The following values of minimum direct gap and effective hole mass were obtained from r2SCAN calculations in VASP 6.6.1 for 7 crystals that contain selenium. The structures entering these calculations were taken from an earlier relaxation with HSE06+D3. The mean atomic mass is given by the formula of each crystal and does not come from the calculations.

```
crystal	minimum direct gap (eV)	mean atomic mass (u)	hole mass (mₑ)
Al2Cd2Se5 (P-3m1)	1.0	75	0.7
Al2Se5 (C2/m)	1.8	64	0.8
Bi6Te3Se4S2 (P-1)	1.3	134	0.7
Zn2Al2Se5 (P-3m1)	1.0	64	0.6
H4SeCN2 (Pmc2_1)	3.3	15	1.2
H4SeCN2 (P-42_1m)	3.9	15	2.2
Se2C (Pbcn)	2.6	57	1.0
```

On the whole, a larger effective hole mass goes together with a larger minimum direct gap in this table. Averaged over the 3 crystals that contain carbon, the minimum direct gap is 3.3 eV. For the remaining crystals the mean is 1.3 eV.